### Crystals of space group P3m1 that contain nitrogen: density and mean nearest-neighbour distance

For 12 crystals of space group P3m1 that contain nitrogen, the table gives the density and mean nearest-neighbour distance as obtained from LDA calculations carried out with VASP. The mean atomic mass is simply obtained from the formula, whereas the other values come from the calculations.

```
crystal      density (g/cm³)  mean atomic mass (u)  mean nearest-neighbour distance (Å)
Al3Ga5As5N3              5.0                  52.9                                 2.15
V4WCN4                   8.7                  45.6                                 2.06
B6Sb5N                   6.0                  57.3                                 2.09
Al2GaN3                  4.4                  27.6                                 1.89
Zr2TaC2N                 9.5                  66.9                                 2.24
ZrPbN2                   7.0                  81.6                                 2.12
AlB5PN5                  2.6                  15.2                                 1.62
AlGa3As3N                5.1                  59.4                                 2.24
HfZnN2                   9.8                  68.0                                 2.00
Sc2InN3                  4.8                  41.1                                 2.08
GaAl3N4                  4.1                  25.8                                 1.89
ScGaBN3                  4.6                  27.9                                 1.77
```

There is a general tendency in the table for the density to be higher when the mean atomic mass is higher. An exception is found in AlGa3As3N and V4WCN4, where the crystal with the higher mean atomic mass, AlGa3As3N (59.4 u against 45.6 u), has the lower density, 5.1 g/cm³ against 8.7 g/cm³.

For AlGa3As3N the mean atomic mass is the larger, yet its density is the lower. This follows from the room its atoms occupy, with a volume per atom of 19.317 Å³ compared with 8.720 Å³ for V4WCN4. Dividing mass by volume, the larger volume outweighs the larger mass. Of the crystals listed, HfZnN2 has the highest density, 9.8 g/cm³, and AlB5PN5 the lowest, 2.6 g/cm³.